### Calculated effective hole mass and band gap of crystals of space group Cm

For 7 crystals of space group Cm I calculated the effective hole mass and band gap with LDA, running the calculations in GPAW 26.7.0. The table lists the results. All structures come from an earlier relaxation with PBEsol, and I used them as they were. The mean atomic mass is not a result of the calculations. It follows directly from each formula.

```
crystal	hole mass (mₑ)	mean atomic mass (u)	band gap (eV)
Sc3InO6	3.3	35	3.485
Al2GaInO6	2.6	33	2.583
SnPI	0.6	92	0.365
Mg3CdTe4	0.3	87	1.650
Al7Ga2As6P3	0.2	48	1.302
Al12BiSb4AsP6	0.2	53	0.421
MgZn3Hg2Te6	0.1	116	0.295
```

The effective hole mass is largest for Sc3InO6, at 3.3 mₑ, and smallest for MgZn3Hg2Te6, at 0.1 mₑ. On the whole, a larger band gap goes with a larger effective hole mass in this table. Compare Al7Ga2As6P3 with SnPI. With 1.302 eV against 0.365 eV, Al7Ga2As6P3 has a larger band gap, yet its effective hole mass of 0.2 mₑ is smaller than the 0.6 mₑ of SnPI.